**Maximum zone-centre phonon frequency without LO shift, mean nearest-neighbour distance and minimum optical phonon frequency, computed for crystals of space group I4mm**

This table covers 16 crystals of space group I4mm. Their maximum zone-centre phonon frequency without LO shift, mean nearest-neighbour distance and minimum optical phonon frequency were calculated with PET-MAD-S 1.6 using UPET 0.3.1.

| crystal | max. phonon at Γ, no LO shift (cm⁻¹) | mean nearest-neighbour distance (Å) | min. optical phonon at Γ (cm⁻¹) |
|---|---|---|---|
| Sn4PbTe4Se | 127 | 3.069 | -79 |
| Sc3AlInN5 | 782 | 2.128 | -152 |
| YSc2Al2N5 | 752 | 2.072 | -184 |
| TaVSe5 | 284 | 2.366 | -49 |
| TaVS5 | 465 | 2.235 | -90 |
| ScIrSi3 | 478 | 2.440 | 109 |
| SnP | 271 | 2.591 | 205 |
| LaAl3Pt | 316 | 2.624 | 73 |
| HfTaNbN3 | 569 | 2.190 | 102 |
| W3MoO12 | 1026 | 1.807 | -168 |
| LaAl3Pd | 302 | 2.634 | 88 |
| AlGaInP3 | 387 | 2.443 | 55 |
| Hf2NbC2N | 635 | 2.250 | 110 |
| W2MoSi3C3 | 1125 | 2.004 | -208 |
| HfWS5 | 536 | 2.281 | -70 |
| VWO5 | 984 | 1.817 | -206 |

A higher minimum optical phonon frequency goes, on the whole, with a larger mean nearest-neighbour distance. Compared with Sn4PbTe4Se, Hf2NbC2N has a higher minimum optical phonon frequency, 110 cm⁻¹ against -79 cm⁻¹. Even so, its mean nearest-neighbour distance of 2.250 Å is smaller than that of Sn4PbTe4Se, 3.069 Å. The 4 crystals that contain tungsten have a mean minimum optical phonon frequency of -163 cm⁻¹. The others average 16 cm⁻¹. Of the crystals listed, SnP has the highest minimum optical phonon frequency, 205 cm⁻¹, and W2MoSi3C3 the lowest, -208 cm⁻¹. A negative value in the phonon table marks an imaginary frequency. The presence of one means this form of the structure is not stable.